Computed density, density of states near the Fermi level and c-axis product of resistivity and mean free path of crystals of space group I4/mmm

This table covers 11 crystals of space group I4/mmm. The columns give density, density of states near the Fermi level and c-axis product of resistivity and mean free path, calculated with PBEsol using VASP.

| crystal | density (g/cm³) | DOS within 0.2 eV of the Fermi level (states/eV per atom) | c-axis product of resistivity and mean free path (×10⁻¹⁶ Ω m²) |
|---|---|---|---|
| KNi2Se2 | 5.419 | 1.07 | 29.551 |
| LuAu2B2C | 12.509 | 0.22 | 19.179 |
| ZrTi2N3 | 6.162 | 0.38 | 16.049 |
| LiTi2 | 3.211 | 0.78 | 14.321 |
| LaCu2Ge2 | 7.761 | 0.28 | 12.581 |
| YNi2GeB2 | 6.451 | 0.34 | 11.998 |
| LuNi2GeB2 | 8.512 | 0.36 | 11.043 |
| ZrV2C3 | 6.223 | 0.56 | 8.336 |
| LuC2 | 8.903 | 0.23 | 7.826 |
| Al3Ni | 4.172 | 0.49 | 7.617 |
| Pd3Sn | 11.589 | 0.34 | 7.610 |

Of all entries, KNi2Se2 has the largest c-axis product of resistivity and mean free path (29.551 ×10⁻¹⁶ Ω m²). Pd3Sn has the smallest (7.610 ×10⁻¹⁶ Ω m²). Knowing the density of a crystal here says little about its c-axis product of resistivity and mean free path.